Calculated volume per atom and formation energy across crystals of space group P4mm

We run GPAW with PBEsol on 14 crystals of space group P4mm and report their calculated volume per atom and formation energy in the table.

| crystal | volume per atom (Å³) | formation energy (eV/atom) |
|---|---|---|
| CaGa2Si2 | 23.486 | −0.08 |
| LuYAu2Bi4 | 24.976 | −0.52 |
| Al3CuPtIr | 13.591 | −0.68 |
| Ti3Ta2Al11 | 15.667 | −0.36 |
| Ta3SbSe10 | 42.758 | −0.06 |
| Al3NiCuPt | 13.055 | −0.61 |
| TiCu2Mo | 13.670 | 0.09 |
| Al6Ni2PtRh3 | 12.980 | −0.90 |
| Mn3CoNiPt | 12.623 | −0.01 |
| Ga4NiCu4Pd | 13.065 | −0.17 |
| Al3NiPtIr | 13.206 | −0.83 |
| KTiO3 | 14.708 | −2.26 |
| Mg2ZnGeO4 | 11.161 | −1.87 |
| Ca2TeSe | 28.383 | −1.81 |

Of all entries, Ta3SbSe10 has the largest volume per atom, at 42.758 Å³, and Mg2ZnGeO4 has the smallest, at 11.161 Å³. The volume per atom does not follow the formation energy in any clear way here. The mean volume per atom reaches 12.986 Å³ among the 5 crystals that contain nickel and 20.933 Å³ among the rest.